The table below lists the change in volume per atom, substitution energy and distance to the site's neighbours of 10 point defects in crystals that contain titanium, calculated with PBE in VASP 6.6.1.

```
crystal    crystal structure                      defect  change in volume (%)  substitution energy (eV)  mean distance to neighbours (Å)
ZrHfTi2O8               Imm2  Sb-doped, cell of 36 atoms                 1.740                     5.689                            2.092
TiMnO3                   R-3  In-doped, cell of 40 atoms                 0.992                     5.111                            2.189
ZrTiN2                  R-3m  Fe-doped, cell of 28 atoms                 0.185                     3.566                            2.246
Li4TiO4                 Cmcm  Sc-doped, cell of 36 atoms                 1.812                     2.869                            1.986
Ti2CdNiO6                 R3  Ag-doped, cell of 40 atoms                -0.277                     2.658                            2.337
Ti2CN                   R-3m  Zr-doped, cell of 28 atoms                 2.204                     0.441                            2.223
SrTi2PbO6               P4mm  Sc-doped, cell of 40 atoms                 3.289                     0.319                            2.703
Ti4Si7Ge                  C2  Ta-doped, cell of 24 atoms                 0.318                     0.200                            2.869
Mg7Ti                  P-6m2  Li-doped, cell of 24 atoms                -0.505                     0.092                            3.126
TiTaNbAl9               Fmm2  Ga-doped, cell of 36 atoms                 0.029                     0.018                            2.836
```

Crystals with a higher substitution energy tend to have a smaller distance to the site's neighbours, although the relation is not strict. The trend does not hold for all pairs. The substitution energy of In-doped TiMnO3 is higher than that of Sc-doped Li4TiO4 (5.111 eV against 2.869 eV), but its distance to the site's neighbours is larger (2.189 Å against 1.986 Å). Of all crystals listed, Sb-doped ZrHfTi2O8 shows the highest substitution energy (5.689 eV). At the other end of the range stands Ga-doped TiTaNbAl9, with 0.018 eV. Separating out the 5 crystals that contain oxygen gives a mean substitution energy of 3.329 eV for this subset and 0.863 eV for the others.

The defect energies are given for neutral defects, with atoms exchanged with the pure elements.